# Films that contain nitrogen and their calculated ionisation energy and mean nearest-neighbour distance

Calculated ionisation energy and mean nearest-neighbour distance for 8 films that contain nitrogen are given in the table. The calculations used PBE as implemented in VASP.

| crystal | crystal structure | film | ionisation energy (eV) | mean nearest-neighbour distance (Å) |
|---|---|---|---|---|
| YScN2(110) | – | 10 Å, Y at the surface | 3.151 | 2.251 |
| Sc5InN6(100) | C2/m | 20.5 Å | 3.805 | 2.233 |
| Ga2PN(11-20) | – | 8 Å, N at the surface | 5.091 | 2.041 |
| Ga3InN4(10-10) | – | 11 Å, In at the surface | 4.767 | 1.964 |
| AlGaIn2N4(11-20) | P3m1 | 6.7 Å | 5.436 | 1.938 |
| InAlN2(110) | I-42d | 6.7 Å | 5.211 | 1.914 |
| Al2Ga3N5(110) | – | 8 Å, Al at the surface | 5.312 | 1.888 |
| Al2GaInN4(11-20) | P3m1 | 6.5 Å | 5.500 | 1.887 |

The mean nearest-neighbour distance and the ionisation energy broadly move in opposite directions. Crystals with a larger mean nearest-neighbour distance mostly have a lower ionisation energy. An exception is Ga2PN(11-20): its mean nearest-neighbour distance (2.041 Å) is larger than that of Ga3InN4(10-10) (1.964 Å), yet its ionisation energy (5.091 eV) is higher than that of Ga3InN4(10-10) (4.767 eV). The ionisation energy ranges from 3.151 eV for YScN2(110) to 5.500 eV for Al2GaInN4(11-20).